**Minimum direct gap, ionisation energy and electron affinity in a set of films with (110) faces**

Below are minimum direct gap, ionisation energy and electron affinity for 10 films with (110) faces. They come from calculations with r2SCAN, carried out in VASP 6.6.1. Before these calculations, all structures were relaxed with PBE.

| crystal | crystal structure | film | minimum direct gap (eV) | ionisation energy (eV) | electron affinity (eV) |
|---|---|---|---|---|---|
| BaCl2(110) | fluorite | 12.9 Å | 5.470 | 6.43 | 0.96 |
| CaO(110) | rock salt | 13.7 Å | 2.694 | 3.79 | 1.10 |
| KI(110) | CsCl type | 6.1 Å | 3.853 | 5.36 | 1.51 |
| SiCO4(110) | C222_1 | 4.5 Å | 7.265 | 9.01 | 1.86 |
| ScN(110) | rock salt | 11.2 Å | 0.433 | 3.31 | 3.08 |
| Ba2CaMoO6(110) | Fm-3m | 9.0 Å | 2.209 | 5.38 | 3.17 |
| SiC(110) | zinc blende | 15.5 Å, H-capped | 2.074 | 5.25 | 3.20 |
| CdPdO2(110) | Pmna | 5.3 Å | 1.037 | 5.28 | 4.33 |
| InAs(110) | zinc blende | 13.1 Å | 0.771 | 5.11 | 4.34 |
| CdSe(110) | zinc blende | 13.1 Å | 1.517 | 6.00 | 4.48 |

The largest electron affinity in the table belongs to CdSe(110) (4.48 eV), the smallest to BaCl2(110) (0.96 eV). Broadly, a larger minimum direct gap comes with a smaller electron affinity in this table, although the pattern is not strict.

Compare CdSe(110) and ScN(110): minimum direct gap 1.517 eV and 0.433 eV, electron affinity 4.48 eV and 3.08 eV. Here the crystal with the larger minimum direct gap has the larger electron affinity, against the trend. SiCO4(110) and CaO(110) form another exception: SiCO4(110) has the larger minimum direct gap (7.265 eV against 2.694 eV), yet its electron affinity, 1.86 eV, is larger than the 1.10 eV of CaO(110).